For 6 crystals of three elements, the mean nearest-neighbour distance, electronic permittivity and density were calculated with PBE, using VASP, and are listed below.

| crystal | structure | mean nearest-neighbour distance (Å) | electronic relative permittivity | density (g/cm³) |
|---|---|---|---|---|
| AgBiO2 | P6_3/mmc | 2.158 | 6.4 | 7.6 |
| LiNbO3 | P4mm | 1.929 | 4.6 | 3.8 |
| BaMgF4 | P4/mmm | 2.357 | 2.3 | 4.4 |
| ZnAl2Se4 | I-4 | 2.435 | 6.3 | 4.2 |
| MgZn3Se4 | P-43m | 2.503 | 6.6 | 4.6 |
| NbCu3Se4 | P-43m | 2.465 | 7.2 | 5.3 |

In most cases, a higher electronic permittivity goes with a larger mean nearest-neighbour distance. The tendency does not hold for AgBiO2 compared with BaMgF4. Although the electronic permittivity of AgBiO2 is higher, at 6.4 against 2.3, its mean nearest-neighbour distance of 2.158 Å is smaller than the 2.357 Å of BaMgF4. The mean nearest-neighbour distance ranges from 1.929 Å for LiNbO3 to 2.503 Å for MgZn3Se4.

PBE usually gives volumes slightly larger than measured, and so densities slightly too low.